**Computed volume per atom, basal-plane Drude plasma energy and formation energy for crystals that contain palladium**

Below are 13 crystals that contain palladium with their volume per atom, basal-plane Drude plasma energy and formation energy, calculated with PBEsol using the unnamed code. The mean atomic mass comes straight from the formula, not from the calculations. Keep in mind that some of these crystals have only been described on paper. The calculations do not tell us whether all of them can be made.

| crystal | structure | volume per atom (Å³) | basal-plane Drude plasma energy (eV) | formation energy (eV/atom) | mean atomic mass (u) |
|---|---|---|---|---|---|
| Cu2PdSn | P-6m2 | 16.421 | 7.391 | 0.082 | 88.1 |
| PdSiGe | I-4m2 | 16.846 | 7.066 | -0.021 | 69.0 |
| VPdSi | P4/nmm | 14.070 | 4.710 | -0.165 | 61.8 |
| AgAuPd2Sn | P3m1 | 18.394 | 6.601 | -0.192 | 127.3 |
| V3Pd2 | I4/mmm | 13.598 | 5.052 | -0.220 | 73.1 |
| CuAuPd2Sn2 | P-3m1 | 16.777 | 6.845 | -0.279 | 118.5 |
| InAuPd2Sn2 | P-3m1 | 19.370 | 6.849 | -0.298 | 127.0 |
| AuPd2SnSb | P3m1 | 19.383 | 5.520 | -0.335 | 130.1 |
| In2AuPd2 | P3m1 | 18.887 | 7.064 | -0.405 | 127.9 |
| MgPd3 | I4/mmm | 14.956 | 3.737 | -0.450 | 85.9 |
| PdRhO2 | R-3m | 11.804 | 4.036 | -0.604 | 60.3 |
| Ni2Pd2SiGe | P4mm | 12.849 | 3.536 | -0.616 | 71.8 |
| YPd2Si2 | I4/mmm | 16.623 | 4.604 | -1.020 | 71.6 |

There is a clear tendency here. Where the formation energy is higher, the basal-plane Drude plasma energy is usually higher too. VPdSi and In2AuPd2 go against this. VPdSi has the higher formation energy (-0.165 eV/atom against -0.405 eV/atom), yet its basal-plane Drude plasma energy is lower (4.710 eV against 7.064 eV). In the table, 5 crystals contain tin. Their mean basal-plane Drude plasma energy is 6.641 eV, compared with 4.976 eV for the rest.